What this table holds is the elastic constant C44 and elastic constant C33 of 15 crystals that contain oxygen. None of it is measured: every value comes from SevenNet-0 calculations run in SevenNet.

| crystal | structure | C44 (GPa) | C33 (GPa) |
|---|---|---|---|
| CsKHfH6O6 | R3 | 15 | 41.85 |
| MoO3 | P4/nmm | 33 | 51.76 |
| GaBi3O6 | R3 | 22 | 75.25 |
| ScRuBi2O6 | R3 | 43 | 96.88 |
| CaHgSO | P6_3mc | 27 | 120.66 |
| CuO | wurtzite | 14 | 160.58 |
| Na2TaNbO6 | R3 | 40 | 184.56 |
| Ti2ZnNiO6 | R3 | 41 | 212.87 |
| Sr2TaFeO6 | P4/mmm | 71 | 218.76 |
| LaAl2BiO6 | P-3m1 | 101 | 249.06 |
| Zr3GeO8 | R-3m | 143 | 279.66 |
| YTiAl2O6 | P-3m1 | 117 | 281.99 |
| Ca2TaSnO6 | P4/mmm | 39 | 304.19 |
| ScAlO3 | R-3 | 98 | 315.77 |
| CuPtO2 | R-3m | 45 | 635.08 |

There is a tendency here: where the elastic constant C33 is higher, the elastic constant C44 is usually higher too. The tendency does not hold for every pair. CuO has the higher elastic constant C33 (160.58 GPa against 51.76 GPa for MoO3), yet its elastic constant C44 of 14 GPa is lower than that of MoO3, at 33 GPa. If you run down the column, CuPtO2 has the highest elastic constant C33 at 635.08 GPa, and CsKHfH6O6 has the lowest at 41.85 GPa.

Some of these crystals exist only on paper, and calculations of this kind don't show whether all of them can be made.